The density of states near the Fermi level and formation energy of 13 crystals of space group R-3m were calculated with r2SCAN in VASP 6.6.1 and are gathered in the table that follows. The mean atomic mass in the table is not a calculated result but follows directly from the chemical formula.

```
crystal    DOS within 0.2 eV of the Fermi level (states/eV per atom)  formation energy (eV/atom)  mean atomic mass (u)
TaGaO2                                                          0.33                      -1.791                    71
ScHgF4                                                          0.15                      -3.085                    54
Cd2SbBr                                                         0.24                      -0.362                   107
Pt4B                                                            0.60                      -0.165                   158
Pd4Mo                                                           1.15                      -0.028                   104
NaPd4Sb2                                                        0.48                      -0.427                    99
BaNa6Sb                                                         0.50                      -0.182                    50
Hf5C2N3                                                         0.21                      -1.728                    96
Al2Cu5Rh                                                        0.29                      -0.252                    59
FeRuBi2O6                                                       0.29                      -1.199                    67
NiPdSi4                                                         0.31                      -0.219                    46
Nb4WSi5                                                         0.59                      -0.067                    70
ZnPbTe2                                                         0.11                      -0.334                   132
```

The formation energy ranges from -3.085 eV/atom for ScHgF4 to -0.028 eV/atom for Pd4Mo. As a rule, though with exceptions, a crystal whose formation energy is higher also has a higher density of states near the Fermi level. Not every pair follows it, however. For ZnPbTe2 the formation energy is -0.334 eV/atom and for TaGaO2 it is -1.791 eV/atom, so ZnPbTe2 has the higher formation energy, but its density of states near the Fermi level of 0.11 states/eV per atom is lower than the 0.33 states/eV per atom found for TaGaO2. The same pattern is broken again by Al2Cu5Rh and NaPd4Sb2. Here Al2Cu5Rh shows the higher formation energy (-0.252 eV/atom, while NaPd4Sb2 has -0.427 eV/atom), and still the density of states near the Fermi level of Al2Cu5Rh, 0.29 states/eV per atom, is lower than the 0.48 states/eV per atom of NaPd4Sb2.